## Electronic permittivities across crystals that contain oxygen

The table below lists the electronic permittivities of 10 crystals that contain oxygen, calculated with PBE in Quantum ESPRESSO. The mean atomic mass is not a calculated result. It follows directly from the chemical formula.

```
crystal              electronic relative permittivity  mean atomic mass (u)
NaHO (Cmcm)                                       2.3                 13.33
TiSiO4 (P321)                                     2.7                 23.32
LiTaO3 (Cmcm)                                     3.2                 47.18
Li5CuSO2 (P4/mmm)                                 4.0                 18.03
Y2O3 (Pbcn)                                       4.3                 45.16
HfO2 (Pca2_1)                                     4.9                 70.16
Ba3ZrSn2O9 (P4/mmm)                               4.9                 58.98
BaTi2PbO6 (Amm2)                                  6.1                 53.63
BiSbO4 (Cmmm)                                     6.5                 65.79
CaBi2O4 (Cmcm)                                    7.1                 74.58
```

- The highest electronic permittivity in the table, 7.1, is found for CaBi2O4. At the other end, NaHO has the lowest electronic permittivity, 2.3.
- There is a general trend for the electronic permittivity and the mean atomic mass to rise together, although it does not hold for every crystal.
- Compare BaTi2PbO6 and HfO2. The electronic permittivity of BaTi2PbO6 (6.1) is higher than that of HfO2 (4.9), but the mean atomic mass of BaTi2PbO6 (53.63 u) is lower than that of HfO2 (70.16 u).

Calculations of this kind do not show whether all of these crystals can be made, and some of them exist only on paper.